Each row gives one of 10 films with (001) faces that contain oxygen. The columns hold the electron affinity, mean nearest-neighbour distance and surface energy, as calculated with r2SCAN in VASP.

<table>
<tr><th>crystal</th><th>crystal structure</th><th>film</th><th>electron affinity (eV)</th><th>mean nearest-neighbour distance (Å)</th><th>surface energy (J/m²)</th></tr>
<tr><td>ScTaO4(001)</td><td>P2_1</td><td>10.3 Å</td><td>1.0</td><td>1.99</td><td>1.9</td></tr>
<tr><td>TiO2(001)</td><td>rutile</td><td>5.9 Å</td><td>4.0</td><td>1.80</td><td>1.3</td></tr>
<tr><td>MgO(001)</td><td>rock salt</td><td>4.2 Å</td><td>1.5</td><td>2.10</td><td>1.1</td></tr>
<tr><td>Ag2CO3(001)</td><td>P2_1/m</td><td>4.9 Å</td><td>4.1</td><td>1.56</td><td>0.5</td></tr>
<tr><td>YCrO3(001)</td><td>Pnma</td><td>5.2 Å</td><td>3.3</td><td>1.98</td><td>1.7</td></tr>
<tr><td>GeO2(001)</td><td>rutile</td><td>4.3 Å</td><td>6.1</td><td>1.78</td><td>2.6</td></tr>
<tr><td>HfO2(001)</td><td>rutile</td><td>8.0 Å</td><td>1.7</td><td>1.99</td><td>2.3</td></tr>
<tr><td>Ta2O5(001)</td><td>C2/c</td><td>5.4 Å</td><td>4.7</td><td>1.83</td><td>1.7</td></tr>
<tr><td>BaO(001)</td><td>rock salt</td><td>13.7 Å</td><td>0.7</td><td>2.66</td><td>0.4</td></tr>
<tr><td>Ta2ZnO6(001)</td><td>P4_2/mnm</td><td>9.2 Å</td><td>4.7</td><td>1.87</td><td>2.0</td></tr>
</table>

Crystals with a larger mean nearest-neighbour distance mostly have a smaller electron affinity. The tendency has exceptions. Compare Ta2ZnO6(001) with TiO2(001). The mean nearest-neighbour distance of Ta2ZnO6(001) is larger, at 1.87 Å versus 1.80 Å. Its electron affinity, at 4.7 eV versus 4.0 eV, is larger all the same. ScTaO4(001) and YCrO3(001) match closely in mean nearest-neighbour distance (1.99 Å, 1.98 Å). Their electron affinity values of 1.0 eV and 3.3 eV do not. BaO(001) has the largest mean nearest-neighbour distance in the table, at 2.66 Å. Ag2CO3(001) has the smallest, at 1.56 Å.